Crystals that contain tantalum: calculated density, density of states near the Fermi level and volume per atom

The following table reports calculated values of the density, density of states near the Fermi level and volume per atom for 13 crystals that contain tantalum, obtained at the PBEsol level in VASP. Only the mean atomic mass is independent of the calculations, being determined by the formula alone.

| crystal | structure | mean atomic mass (u) | density (g/cm³) | DOS within 0.2 eV of the Fermi level (states/eV per atom) | volume per atom (Å³) |
|---|---|---|---|---|---|
| TaWMoAs3 | R3 | 114.3 | 11.65 | 0.577 | 16.290 |
| TaTeO | Pmn2_1 | 108.2 | 10.18 | 0.605 | 17.649 |
| Ta2W3CN4 | P-6m2 | 98.1 | 15.61 | 0.405 | 10.444 |
| HfTa2W2C5 | C2/m | 96.8 | 14.79 | 0.325 | 10.872 |
| Ta2NbPC2 | Pm | 85.0 | 10.35 | 0.582 | 13.634 |
| Ta2Nb2C3 | I4/mmm | 83.4 | 11.23 | 0.392 | 12.335 |
| ScTaAlAs | Pmmn | 82.0 | 7.25 | 0.391 | 18.772 |
| Ta2CrC3 | Immm | 75.0 | 12.05 | 0.378 | 10.331 |
| Ta2V2WC5 | R-3m | 70.8 | 11.77 | 0.501 | 9.982 |
| TaNbMoC3 | I4mm | 67.6 | 10.47 | 0.386 | 10.727 |
| TaVCN | R3m | 64.5 | 10.89 | 0.420 | 9.831 |
| TaCrMo2N4 | P-6m2 | 60.1 | 10.43 | 0.466 | 9.566 |
| TiTaNbC3 | I4mm | 59.6 | 9.28 | 0.325 | 10.666 |

At one end of the range of volumes per atom stands ScTaAlAs with 18.772 Å³, at the other TaCrMo2N4 with 9.566 Å³. The data suggest that the mean atomic mass is generally higher in crystals whose volume per atom is larger.

One pair that goes against it is ScTaAlAs and Ta2W3CN4. Although ScTaAlAs has the larger volume per atom, 18.772 Å³ compared with 10.444 Å³, its mean atomic mass of 82.0 u is lower than the 98.1 u of Ta2W3CN4. With almost matching volumes per atom of 10.872 Å³ and 10.666 Å³, HfTa2W2C5 and TiTaNbC3 nonetheless differ distinctly in mean atomic mass (96.8 u versus 59.6 u).